The table holds the mean nearest-neighbour distance, shear modulus and bulk modulus of 9 crystals that contain palladium. All values are my own calculations with PET-OMat-S, run in UPET.

| crystal | structure | mean nearest-neighbour distance (Å) | shear modulus (GPa) | bulk modulus (GPa) |
|---|---|---|---|---|
| FeNiPdPt | R3m | 2.56 | 70.1 | 184.5 |
| La2Zn3Pd4Ge3 | P6/mmm | 2.76 | 35.2 | 90.3 |
| PdPt2RuSi4 | Pm | 2.43 | 75.3 | 175.9 |
| MnCo2Ni4Pd | Pmm2 | 2.51 | 80.0 | 164.2 |
| NiPd2IrGe2 | P-4m2 | 2.45 | 41.0 | 161.5 |
| FeCoPdRh | Pmmm | 2.64 | 80.8 | 148.2 |
| GaCu2Ag3Pd2 | Pmmm | 2.69 | 35.5 | 118.7 |
| MnNiPd2 | Pmm2 | 2.62 | 51.8 | 142.9 |
| Pd4Pt2SiGe2 | Pm | 2.51 | 41.1 | 163.1 |

The mean nearest-neighbour distance ranges from 2.43 Å for PdPt2RuSi4 to 2.76 Å for La2Zn3Pd4Ge3. On the whole, the mean nearest-neighbour distance is smaller where the bulk modulus is higher. FeNiPdPt does not fit this: its bulk modulus is higher than that of NiPd2IrGe2 (184.5 GPa against 161.5 GPa), yet its mean nearest-neighbour distance is larger (2.56 Å against 2.45 Å).